The following table covers 10 crystals of space group P4mm that contain nitrogen and gives their lattice parameter a and density as calculated with PET-OMAD-S in UPET 0.3.1.

<table>
<tr><th>crystal</th><th>a (Å)</th><th>density (g/cm³)</th></tr>
<tr><td>Ta3Cr3W2N4</td><td>2.998</td><td>13.98</td></tr>
<tr><td>Nb2Cr2CN</td><td>3.051</td><td>7.85</td></tr>
<tr><td>Ti2Nb2CN3</td><td>3.063</td><td>6.89</td></tr>
<tr><td>Hf2TiMoN4</td><td>3.112</td><td>10.88</td></tr>
<tr><td>Hf2Nb2CN3</td><td>3.151</td><td>11.12</td></tr>
<tr><td>ScGa2InN4</td><td>3.155</td><td>6.83</td></tr>
<tr><td>Zr2Nb2CN3</td><td>3.170</td><td>7.74</td></tr>
<tr><td>ScAlIn2N4</td><td>3.175</td><td>6.55</td></tr>
<tr><td>Li2PbBiN</td><td>3.337</td><td>7.78</td></tr>
<tr><td>Ti2HgN2</td><td>3.859</td><td>6.79</td></tr>
</table>

Ti2HgN2 tops the table in lattice parameter a with 3.859 Å. Ta3Cr3W2N4 sits at the bottom with 2.998 Å. In general, where the density is higher, the lattice parameter a is smaller. Li2PbBiN and ScGa2InN4 go the other way. Li2PbBiN has the higher density, 7.78 g/cm³ against 6.83 g/cm³, and still its lattice parameter a is larger, 3.337 Å against 3.155 Å. The tendency also fails for Hf2Nb2CN3 relative to Nb2Cr2CN. The density of Hf2Nb2CN3 is higher, at 11.12 g/cm³ against 7.85 g/cm³, but its lattice parameter a is larger, at 3.151 Å against 3.051 Å. Replacing one element by the next in its group gives no consistent change in lattice parameter a: Ti2Nb2CN3 3.063 Å, Zr2Nb2CN3 3.170 Å, Hf2Nb2CN3 3.151 Å. ScGa2InN4 and Ti2HgN2 agree closely in density at 6.83 g/cm³ and 6.79 g/cm³, but their lattice parameters a of 3.155 Å and 3.859 Å are clearly apart.